Calculations with SevenNet-0, carried out in SevenNet 0.13.0, provide the surface energy and mean nearest-neighbour distance of the 9 films that contain oxygen listed in the table below.

```
crystal       crystal structure    film  surface energy (J/m²)  mean nearest-neighbour distance (Å)
LaSO(110)                  Cmce  10.7 Å                    0.7                                2.228
Sn3PbO8(100)               Cmmm   3.4 Å                    1.2                                2.069
SnO2(001)                  Pbcn   5.3 Å                    1.2                                2.024
LaTaO4(001)              P2_1/c   7.6 Å                    0.8                                1.987
YAlO3(11-20)               R-3c   7.9 Å                    1.2                                1.946
Ti2AlO5(001)               Cmcm  14.5 Å                    0.9                                1.869
AlGaO3(100)                C2/m  17.5 Å                    0.6                                1.863
YCrO4(001)               I4_1/a  11.1 Å                    0.5                                1.818
Al4GeO8(001)               C2/m  22.8 Å                    1.3                                1.804
```

The surface energy does not appear to follow the mean nearest-neighbour distance in any consistent way across this set of crystals. YCrO4(001) and Al4GeO8(001) have nearly the same mean nearest-neighbour distance (1.818 Å and 1.804 Å), yet their surface energy differs clearly (0.5 J/m² against 1.3 J/m²). Of the crystals in the table, LaSO(110) has the largest mean nearest-neighbour distance (2.228 Å) and Al4GeO8(001) the smallest (1.804 Å).